The numbers below are calculated, not measured: density of states near the Fermi level, formation energy, density and volume per atom for 8 crystals of space group R32, obtained with PBE in SIESTA.

\begin{tabular}{lrrrr}
\hline
crystal & DOS within 0.2 eV of the Fermi level (states/eV per atom) & formation energy (eV/atom) & density (g/cm³) & volume per atom (Å³) \\
\hline
Ta3P2C & 0.68 & -0.544 & 11.70 & 14.6 \\
AlAu5 & 0.33 & -0.147 & 15.84 & 17.7 \\
Au5Sn & 0.28 & -0.038 & 16.30 & 18.7 \\
Zn5Pb & 0.25 & 0.242 & 7.84 & 18.9 \\
Ta3Nb3Sn2 & 1.30 & -0.078 & 11.60 & 18.9 \\
Li5Bi & 0.40 & -0.283 & 3.38 & 19.9 \\
Mg5Au & 0.30 & -0.202 & 4.32 & 20.4 \\
Mg5Pb & 0.43 & -0.025 & 3.77 & 24.1 \\
\hline
\end{tabular}

Of all the entries, Ta3P2C has the smallest volume per atom (14.6 Å³), while Mg5Pb has the largest (24.1 Å³). Looking down the columns, crystals with a larger volume per atom usually show a lower density.

Compare Au5Sn with Ta3P2C. Although Au5Sn has the larger volume per atom, 18.7 Å³ against 14.6 Å³, its density of 16.30 g/cm³ is higher than that of Ta3P2C, 11.70 g/cm³. Although Au5Sn has the larger volume per atom, it is denser than Ta3P2C, because the mean atomic mass of Au5Sn is 183.9 u compared with 102.8 u for Ta3P2C. Density is mass over volume, and here the mass wins. Although Au5Sn and Zn5Pb nearly match in volume per atom (18.7 Å³, 18.9 Å³), their density values of 16.30 g/cm³ and 7.84 g/cm³ are clearly apart. PBE usually gives volumes slightly larger than measured, and so densities slightly too low.